Using VASP 6.6.1 with HSE03, the band gaps were computed for 10 crystals of three elements. The table below summarises the results. These calculations were based on structures that had earlier been relaxed with LDA. The mean atomic mass did not come from the calculations. It was obtained directly from the formula of each crystal.

\begin{tabular}{lrrr}
\hline
crystal & structure & band gap (eV) & mean atomic mass (u) \\
\hline
HfTiO4 & P2/c & 4.28 & 48.4 \\
AlBN2 & R3m & 4.17 & 16.5 \\
LaNbO4 & P-4m2 & 2.59 & 49.3 \\
Zn5CdSe6 & P3m1 & 1.99 & 76.1 \\
Na3FeO4 & Pmn2\_1 & 1.77 & 23.6 \\
CuSbBr4 & P2/m & 1.59 & 84.2 \\
BiPS4 & I-4 & 1.35 & 61.4 \\
Ga5In3As8 & Amm2 & 0.86 & 80.8 \\
SiPbO3 & Cm & 0.21 & 56.7 \\
Sn2TeSe & P4/mmm & 0.00 & 111.0 \\
\hline
\end{tabular}

The largest band gap in the table was that of HfTiO4 (4.28 eV), and the smallest was that of Sn2TeSe (0.00 eV). A lower mean atomic mass was usually found in the crystals whose band gap was larger. This tendency did not hold for CuSbBr4 and SiPbO3. Although CuSbBr4 had the larger band gap (1.59 eV against 0.21 eV), its mean atomic mass of 84.2 u was higher than the 56.7 u of SiPbO3.